## Films that contain silicon compared by density of states near the Fermi level, mean nearest-neighbour distance and work function

The table below lists the density of states near the Fermi level, mean nearest-neighbour distance and work function of 12 films that contain silicon. I calculate all values with LDA in CP2K.

```
crystal,crystal structure,film,DOS within 0.2 eV of the Fermi level (states/eV per atom),mean nearest-neighbour distance (Å),work function (eV)
Zr5Ga9Si6(100),–,"10 Å, Si at the surface",0.287,2.66,4.559
Ti2SiGe(100),C2/m,8.7 Å,0.722,2.58,3.914
ZrTiSi2(100),Pmn2_1,7.5 Å,0.573,2.47,4.001
ZrCuSiAs(100),P4/nmm,7.3 Å,0.496,2.47,4.825
LaCoSi(100),–,"8 Å, Si at the surface",0.610,2.43,3.280
Co2SiSn3(101),–,"8 Å, Si at the surface",0.717,2.43,4.767
TiSi2(100),Fddd,4.8 Å,0.605,2.42,4.062
NiSi2(111),fluorite,9.4 Å,0.309,2.28,4.552
CoNiSi4(100),P4/nmm,3.8 Å,0.518,2.26,4.835
CoSi2(110),fluorite,3.8 Å,0.625,2.25,4.983
NiSi(100),–,"8 Å, Si at the surface",0.520,2.24,4.892
SiGe2C(11-20),P3m1,5.3 Å,0.651,2.02,4.971
```

Zr5Ga9Si6(100) has the lowest density of states near the Fermi level, 0.287 states/eV per atom, and Ti2SiGe(100) the highest, 0.722 states/eV per atom. I see no clear relation between the mean nearest-neighbour distance and the density of states near the Fermi level in this table. The mean density of states near the Fermi level is 0.449 states/eV per atom among the crystals that contain nickel (there are 3) and 0.587 states/eV per atom among the others.